# Gap between filled and empty levels and maximum atomic spin moment of point defects in crystals that contain nickel: calculated values

The table below gives the gap between filled and empty levels and maximum atomic spin moment of 8 point defects in crystals that contain nickel, calculated with HSE06 in VASP 6.6.1. Before these calculations, the structures were relaxed with PBEsol.

| crystal | crystal structure | defect | gap between filled and empty levels (eV) | max. spin moment of an atom (μB) |
|---|---|---|---|---|
| NiCN2 | Cmcm | Ni vacancy, cell of 31 atoms | 0.0 | 1.593 |
| NiO | R-3m | Au-doped, cell of 28 atoms | 0.0 | 1.651 |
| MgNi4O8 | R-3m | 3.12% N | 0.0 | 1.600 |
| Ta2NiO6 | P4_2/mnm | Ga-doped, cell of 36 atoms | 0.0 | 1.720 |
| RbNiCl3 | P6_3/mmc | Ni vacancy, cell of 29 atoms | 0.3 | 1.587 |
| MgNiO3 | R-3 | Mg-on-Ni antisite, cell of 40 atoms | 0.4 | 0.422 |
| MnNiCl4 | – | 25% In, sheet | 0.5 | 4.550 |
| V2NiTe2O10 | P-1 | O vacancy (next to 1 Ni and 2 Te), cell of 29 atoms | 1.5 | 1.705 |

Although the maximum atomic spin moment of Ga-doped Ta2NiO6 and that of the O vacancy in V2NiTe2O10 are almost equal, at 1.720 μB and 1.705 μB, their gap between filled and empty levels differs clearly: 0.0 eV against 1.5 eV. Across these crystals, the maximum atomic spin moment and the gap between filled and empty levels vary without any clear relation to each other.